# Results for crystals of three elements: density, band gap and effective hole mass

This table gives calculated values of the density, band gap and effective hole mass for 12 crystals of three elements. All values come from PBE+D3(BJ) calculations run in VASP.

\begin{tabular}{lrrrr}
\hline
crystal & structure & density (g/cm³) & band gap (eV) & hole mass (mₑ) \\
\hline
RbSnBr3 & cubic perovskite & 3.8 & 0.333 & 0.03 \\
MgIn2Se4 & R-3m & 5.0 & 0.406 & 1.38 \\
B2PN & Pmm2 & 2.3 & 0.503 & 0.55 \\
ZnSn7O8 & Pmm2 & 6.1 & 0.621 & 2.00 \\
In2SeS & P-1 & 5.7 & 0.711 & 0.32 \\
WTeSe & R3m & 9.8 & 0.725 & 0.96 \\
Pt2SnS6 & P-31m & 6.4 & 0.923 & 0.74 \\
AlPSe4 & I222 & 3.9 & 1.019 & 1.16 \\
LiSbO2 & P3m1 & 4.5 & 1.267 & 0.38 \\
ScSbI6 & R3 & 5.0 & 2.103 & 0.96 \\
AlB4N5 & Fmm2 & 2.3 & 2.649 & 1.28 \\
CsMgBr3 & P6\_3/mmc & 4.1 & 4.190 & 1.33 \\
\hline
\end{tabular}

Of all crystals in the table, ZnSn7O8 has the largest effective hole mass (2.00 mₑ), and RbSnBr3 has the smallest effective hole mass (0.03 mₑ). The effective hole mass and the band gap vary here without any evident relation to each other.

As a rule, PBE+D3(BJ) gives band gaps smaller than those found in measurements.